The following table gives the calculated Poisson's ratio, bulk modulus, Young's modulus and minimum optical phonon frequency for each of 7 crystals that contain sulfur. All values were obtained with PET-OMat-S in UPET 0.3.1.

| crystal | Poisson's ratio | bulk modulus (GPa) | Young's modulus (GPa) | min. optical phonon at Γ (cm⁻¹) |
|---|---|---|---|---|
| Hg5TeSe3S (Imm2) | 0.342 | 40 | 38.0 | 16.3 |
| MgBeCd2S4 (P3m1) | 0.377 | 57 | 42.4 | 34.9 |
| Cd3NiS4 (Amm2) | 0.362 | 54 | 44.3 | 39.8 |
| Zn6Te3Se2S (Pm) | 0.286 | 49 | 63.2 | 38.2 |
| MgSnS2 (Pmmm) | 0.287 | 61 | 78.4 | −64.8 |
| LaVSO2 (P4/mmm) | 0.310 | 125 | 141.6 | −190.1 |
| Co2SbAsS2 (P2_1) | 0.234 | 124 | 197.3 | 111.3 |

Among these crystals, Co2SbAsS2 has the highest minimum optical phonon frequency and LaVSO2 the lowest. No consistent connection between the Poisson's ratio and the minimum optical phonon frequency can be discerned in these data. A negative value in the table of phonon frequencies stands for an imaginary frequency. Such a value tells us that the structure is unstable in this form.